Ionisation energy and minimum direct gap of films that contain oxygen

Table below has 10 films that contain oxygen. Columns: ionisation energy and minimum direct gap. All values calculated with LDA in CP2K. Crystal structures: relaxed with HSE06 first. The values here were calculated on those.

| crystal | crystal structure | film | ionisation energy (eV) | minimum direct gap (eV) |
|---|---|---|---|---|
| ScVO4(001) | I4_1/a | 7.9 Å | 8.130 | 2.51 |
| Pb3O4(100) | Pbam | 17.0 Å | 6.522 | 1.40 |
| MgNiO3(0001) | R-3 | 13.5 Å | 6.904 | 0.93 |
| SnPb3O6(11-20) | R-3 | 5.9 Å | 5.520 | 1.44 |
| Bi2SeO6(110) | Ccce | 8.0 Å | 6.933 | 2.51 |
| Zn2GaNO2(100) | Cmc2_1 | 4.8 Å | 5.803 | 1.66 |
| ZnAlNO(100) | Pca2_1 | 8.2 Å | 5.833 | 1.91 |
| LaBiO4(001) | C2/c | 4.1 Å | 6.076 | 1.17 |
| SnO2(110) | Pbcn | 11.0 Å | 7.501 | 0.99 |
| Y2ZnNiO6(11-20) | R-3 | 8.1 Å | 6.505 | 0.34 |

MgNiO3(0001) and Bi2SeO6(110) barely differ in ionisation energy (6.904 eV, 6.933 eV). In minimum direct gap they are well apart (0.93 eV, 2.51 eV). Sorting by ionisation energy says little about minimum direct gap here.